Lattice parameter c and volume per atom of crystals of space group P3m1

The table gives lattice parameter c and volume per atom for 8 crystals of space group P3m1, calculated with revPBE in ABINIT.

| crystal | c (Å) | volume per atom (Å³) |
|---|---|---|
| GaAlN2 | 5.17 | 11.3 |
| MgSiN2 | 5.34 | 11.3 |
| ScGaN2 | 5.34 | 13.4 |
| MgGeN2 | 5.44 | 12.6 |
| YGaN2 | 5.55 | 15.4 |
| GaInN2 | 5.60 | 14.2 |
| MgSnN2 | 5.64 | 14.8 |
| Si3Sn | 6.76 | 24.3 |

Lattice parameter c and volume per atom tend to rise together in this table. An exception is MgGeN2. Its lattice parameter c, 5.44 Å, is larger than that of ScGaN2, 5.34 Å, but its volume per atom, 12.6 Å³, is smaller than the 13.4 Å³ of ScGaN2. For MgSiN2 5.34 Å, MgGeN2 5.44 Å, MgSnN2 5.64 Å, which differ only in one element from the same group, the lattice parameter c rises steadily.